A comparison of crystals that contain antimony by volume per atom and density

I used SIESTA 5.4.2 with vdW-DF-C09 to calculate the volume per atom and density for 12 crystals that contain antimony. The table gives the values I obtained. The mean atomic mass in the table is not a result of my calculations. It follows directly from the formula of each crystal.

| crystal | structure | mean atomic mass (u) | volume per atom (Å³) | density (g/cm³) |
|---|---|---|---|---|
| B2SbN | P-6m2 | 39.35 | 14.815 | 4.410 |
| Sb2S3 | C2/m | 67.94 | 23.103 | 4.883 |
| GaIn3SbP3 | Pm | 78.61 | 26.772 | 4.876 |
| GaSb3Te2Se2S2 | Cm | 91.23 | 26.457 | 5.726 |
| In2SbN | P-4m2 | 91.35 | 24.339 | 6.232 |
| In2SbN | R3m | 91.35 | 24.278 | 6.248 |
| GaSb3Te2Se3S | Cm | 95.92 | 26.823 | 5.938 |
| SbAsTe2S | Cm | 96.79 | 27.194 | 5.910 |
| GaSbTe2Se | R3m | 105.13 | 27.554 | 6.336 |
| CdSb | Pbca | 117.09 | 28.776 | 6.757 |
| InSb | zinc blende | 118.29 | 35.320 | 5.561 |
| BiSbTe3 | C2/m | 142.71 | 33.381 | 7.099 |

In general I found that a larger volume per atom goes together with a higher mean atomic mass, but not in every case. For GaIn3SbP3 and In2SbN (R3m), the relation is reversed. The volume per atom of GaIn3SbP3 is larger (26.772 Å³ against 24.278 Å³), but its mean atomic mass is lower (78.61 u against 91.35 u).